For 9 crystals that contain palladium, the table gives the volume per atom and density of states near the Fermi level as calculated with SCAN in VASP. Mean atomic masses are obtained from the formulas alone and are not results of the calculations.

| crystal | volume per atom (Å³) | DOS within 0.2 eV of the Fermi level (states/eV per atom) | mean atomic mass (u) |
|---|---|---|---|
| VPd3 (Cu3Au type) | 14.33 | 1.16 | 92.6 |
| Pd3Si2 (P-3m1) | 14.67 | 0.46 | 75.1 |
| PdPt3Si3Ge (Pm) | 14.99 | 0.22 | 106.1 |
| ZrPd3 (Cu3Au type) | 15.80 | 0.36 | 102.6 |
| LuPd3 (Cu3Au type) | 16.32 | 0.59 | 123.6 |
| YPd3 (Cu3Au type) | 17.01 | 0.48 | 102.0 |
| NiAuPdSn (P3m1) | 17.70 | 0.47 | 120.2 |
| PdSe (P4_2/mmc) | 21.54 | 0.17 | 92.7 |
| Zr2PdSb3 (P-4m2) | 22.13 | 0.50 | 109.0 |

For these crystals, mean atomic mass and density of states near the Fermi level are not clearly related. Nearly equal mean atomic mass does not imply similar density of states near the Fermi level: VPd3 and PdSe have 92.6 u and 92.7 u, but 1.16 states/eV per atom and 0.17 states/eV per atom. Of all entries, VPd3 has the highest density of states near the Fermi level and PdSe the lowest density of states near the Fermi level, with 1.16 states/eV per atom and 0.17 states/eV per atom.